Each row below is one of 10 crystals that contain selenium, with its volume per atom and formation energy as calculated by GPAW using PBE+D3(BJ).

```
crystal      structure  volume per atom (Å³)  formation energy (eV/atom)
Ir2TeSe3          P3m1                  20.9                       0.061
Ga2Hg2TeSe3       P3m1                  27.0                      -0.120
InSb3Te4Se2         Pm                  29.2                      -0.206
In2Se3            P3m1                  29.4                      -0.214
GeSn2Se6          C2/m                  24.5                      -0.290
NbWSe4           P-6m2                  20.4                      -0.699
Nb2W2Se7S         P3m1                  20.1                      -0.739
TiWSe2S2         P-6m2                  19.0                      -0.926
ZrSe2             Pa-3                  23.7                      -1.075
Nb3MoSeS7         P3m1                  18.6                      -1.097
```

- The largest volume per atom in this set belongs to In2Se3 (29.4 Å³). The smallest belongs to Nb3MoSeS7 (18.6 Å³).
- On the whole, formation energy and volume per atom rise together here: a higher formation energy usually comes with a larger volume per atom.
- One exception is Ir2TeSe3. Its formation energy is higher than that of In2Se3 (0.061 eV/atom against -0.214 eV/atom), yet its volume per atom is smaller (20.9 Å³ against 29.4 Å³).
- The 3 crystals that contain sulfur have a mean volume per atom of 19.2 Å³. The others average 25.0 Å³.